**Transverse speed of sound, shear modulus and maximum zone-centre phonon frequency without LO shift of crystals of three elements**

The table lists transverse speed of sound, shear modulus and maximum zone-centre phonon frequency without LO shift for 14 crystals of three elements. All values were calculated at the PBEsol level with GPAW.

| crystal | structure | transverse speed of sound (km/s) | shear modulus (GPa) | max. phonon at Γ, no LO shift (cm⁻¹) |
|---|---|---|---|---|
| AgAuI2 | R3m | 0.980 | 6.7 | 125.0 |
| Na2GaIn | F-43m | 1.790 | 13.9 | 188.7 |
| CsGaCl3 | Fm-3m | 1.868 | 12.9 | 254.6 |
| In2SbP | P-4m2 | 2.165 | 25.2 | 280.0 |
| K6SeS2 | I4/mmm | 2.169 | 9.7 | 204.9 |
| SrPt2O6 | P-31m | 2.207 | 36.9 | 630.8 |
| CdZnS2 | R3m | 2.276 | 23.9 | 325.2 |
| Al5Sb2As3 | Imm2 | 2.951 | 34.5 | 352.2 |
| Al4SbAs3 | I-42m | 3.058 | 36.2 | 369.5 |
| Fe2CoRh | P4/mmm | 3.125 | 91.6 | 272.8 |
| TiCrH | Amm2 | 3.596 | 74.1 | 1802.6 |
| HfTa3C4 | Pmmm | 4.000 | 226.9 | 686.1 |
| ZrTaN2 | P-3m1 | 4.223 | 195.9 | 511.4 |
| TiGeO3 | cubic perovskite | 4.232 | 88.4 | 583.8 |

Crystals with a higher shear modulus tend to have a higher maximum zone-centre phonon frequency without LO shift. Fe2CoRh departs from the tendency relative to Al4SbAs3: shear modulus 91.6 GPa against 36.2 GPa, maximum zone-centre phonon frequency without LO shift 272.8 cm⁻¹ against 369.5 cm⁻¹. Its maximum zone-centre phonon frequency without LO shift is thus lower although its shear modulus is higher.